Each row of the table is one of 7 crystals of space group Imm2 that contain carbon, and the columns give the mean nearest-neighbour distance and maximum zone-centre phonon frequency without LO shift. These numbers were not measured but calculated, with PET-MAD-S 1.6 in UPET.

| crystal | mean nearest-neighbour distance (Å) | max. phonon at Γ, no LO shift (cm⁻¹) |
|---|---|---|
| TaNbTeC | 2.4371 | 496.17 |
| TaSi4C5 | 1.9122 | 863.95 |
| Ta3NbWC5 | 2.2092 | 607.88 |
| Li3GeC2 | 1.8801 | 1891.14 |
| SnPb2C3 | 2.2240 | 585.13 |
| Li3SnC2 | 1.9374 | 1903.56 |
| Li3SiC2 | 1.8635 | 1882.40 |

As a rule, crystals with a higher maximum zone-centre phonon frequency without LO shift have a smaller mean nearest-neighbour distance, though the rule does not hold in every case. One exception is given by Li3SnC2 and Li3SiC2, with values of maximum zone-centre phonon frequency without LO shift of 1903.56 cm⁻¹ and 1882.40 cm⁻¹ and values of mean nearest-neighbour distance of 1.9374 Å and 1.8635 Å. Here the crystal with the higher maximum zone-centre phonon frequency without LO shift, Li3SnC2, has the larger mean nearest-neighbour distance. Among these crystals, the maximum zone-centre phonon frequency without LO shift is highest for Li3SnC2, where it reaches 1903.56 cm⁻¹. It is lowest for TaNbTeC, at 496.17 cm⁻¹. Consider the series Li3SiC2 1882.40 cm⁻¹, Li3GeC2 1891.14 cm⁻¹, Li3SnC2 1903.56 cm⁻¹. Only one element changes here, each time to the next one down the same group, and the maximum zone-centre phonon frequency without LO shift goes up at each step.